For 15 films with (10-10) faces that contain sulfur, the ionisation energy, minimum direct gap and electron affinity below were computed with HSE06@PBE using GPAW 26.7.0. Each structure was first relaxed with PBE.

```
crystal               crystal structure                     film  ionisation energy (eV)  minimum direct gap (eV)  electron affinity (eV)
Zn2SeS(10-10)                    P6_3mc                    3.4 Å                    6.54                    3.344                   3.199
Mg3Te2S(10-10)                        –   12 Å, S at the surface                    6.19                    3.156                   3.088
Mg6Te2SeS3(10-10)                  P31m                   19.2 Å                    6.40                    3.143                   3.254
ZnS(10-10)                       P6_3mc                   10.0 Å                    6.68                    3.043                   3.634
AlInS3(10-10)                       R-3                    5.5 Å                    7.10                    2.780                   4.330
Zn3SeS2(10-10)                        –  10 Å, Se at the surface                    6.24                    2.757                   3.479
Zn3S2O(10-10)                         –   10 Å, O at the surface                    6.55                    2.749                   3.799
Zn4SeS3(10-10)                        –  13 Å, Se at the surface                    6.25                    2.722                   3.531
Mg3Cd3Te2SeS3(10-10)               P31m                   19.5 Å                    6.40                    2.244                   4.154
NaS(10-10)                        P-62m                   11.1 Å                    4.45                    2.237                   3.012
Mg2Zn3SnSe3S3(10-10)               P31m                   12.1 Å                    5.41                    2.163                   3.249
Zn3TeS2(10-10)                        –  10 Å, Te at the surface                    4.93                    1.609                   3.321
Zn4TeS3(10-10)                        –  13 Å, Te at the surface                    4.94                    1.543                   3.398
MgS(10-10)                       P6_3mc                   10.5 Å                    5.04                    1.362                   3.673
NaNbS2(10-10)                  P6_3/mmc                    5.9 Å                    4.32                    0.787                   3.736
```

Of all entries, Zn2SeS(10-10) has the largest minimum direct gap, at 3.344 eV, while NaNbS2(10-10) has the smallest, at 0.787 eV. In most pairs of crystals, the one with the higher ionisation energy also has the larger minimum direct gap. The trend fails for Zn3S2O(10-10) against Mg3Te2S(10-10). With the higher ionisation energy (6.55 eV against 6.19 eV), Zn3S2O(10-10) has the smaller minimum direct gap (2.749 eV against 3.156 eV).